Films with (11-20) faces: density of states near the Fermi level, maximum atomic spin moment and surface energy

Each row is one of 9 films with (11-20) faces. The columns give density of states near the Fermi level, maximum atomic spin moment and surface energy. Every value was calculated with PBEsol, using SIESTA 5.4.2.

| crystal | crystal structure | film | DOS within 0.2 eV of the Fermi level (states/eV per atom) | max. spin moment of an atom (μB) | surface energy (J/m²) |
|---|---|---|---|---|---|
| Mn2TeSe(11-20) | R3m | 6.3 Å | 0.573 | 4.5 | 0.475 |
| Cr2SbTe(11-20) | P-6m2 | 8.0 Å | 0.539 | 3.6 | 0.973 |
| CrSb(11-20) | NiAs type | 5.9 Å | 0.584 | 3.5 | 1.375 |
| FeNiCu(11-20) | P3m1 | 6.2 Å | 0.862 | 3.1 | 2.812 |
| Fe2Si(11-20) | P-3m1 | 5.8 Å | 0.908 | 2.6 | 2.582 |
| CoNiCu(11-20) | P3m1 | 6.2 Å | 1.123 | 1.9 | 2.922 |
| CoCuAg(11-20) | P3m1 | 6.6 Å | 0.884 | 1.8 | 1.711 |
| Co3Si2(11-20) | P-6m2 | 5.6 Å | 1.101 | 0.8 | 2.291 |
| NiCu(11-20) | R-3m | 3.7 Å | 1.042 | 0.6 | 2.726 |

The maximum atomic spin moment and the density of states near the Fermi level tend to move in opposite directions. Crystals with a larger maximum atomic spin moment mostly have a lower density of states near the Fermi level. The trend fails for CoNiCu(11-20) and NiCu(11-20). By maximum atomic spin moment, CoNiCu(11-20) is ahead: 1.9 μB against 0.6 μB. By density of states near the Fermi level, the result is higher for CoNiCu(11-20): 1.123 states/eV per atom against 1.042 states/eV per atom. For density of states near the Fermi level, CoNiCu(11-20) leads with 1.123 states/eV per atom. Cr2SbTe(11-20) comes last with 0.539 states/eV per atom. Mean density of states near the Fermi level: 1.036 states/eV per atom for the 3 crystals that contain cobalt, 0.751 states/eV per atom for all others.